In VASP, we ran AM05 calculations on 11 crystals of four elements. The table holds the resulting minimum direct gaps. Before these calculations, the structures had been relaxed with another method, PBEsol. The mean atomic mass in the table is not a result of the calculations. It follows directly from the chemical formula.

| crystal | structure | mean atomic mass (u) | minimum direct gap (eV) |
|---|---|---|---|
| Ge6TeSe3S2 | P1 | 72.0 | 0.19 |
| ZrTi2Pb3O9 | Cmmm | 63.5 | 2.08 |
| Al2GaInN4 | P3m1 | 36.8 | 0.96 |
| Sr2HfTiO6 | P4/mmm | 49.8 | 2.09 |
| Sr2HfSnO6 | P4/mmm | 56.8 | 3.74 |
| AlGa2BN4 | Cm | 29.2 | 2.85 |
| LiHf2BiO6 | R3 | 66.9 | 3.17 |
| TlPbI2Br | Pmmm | 149.1 | 1.31 |
| K3Ta2NbO9 | P4/mmm | 47.7 | 2.23 |
| Li2HfWO6 | P4/m | 47.2 | 2.27 |
| Ba2CaTi3O9 | Cmmm | 40.2 | 1.88 |

If you sort the crystals by minimum direct gap, the mean atomic mass column shows no clear pattern. The 4 crystals that contain hafnium have a mean minimum direct gap of 2.82 eV, the others one of 1.64 eV.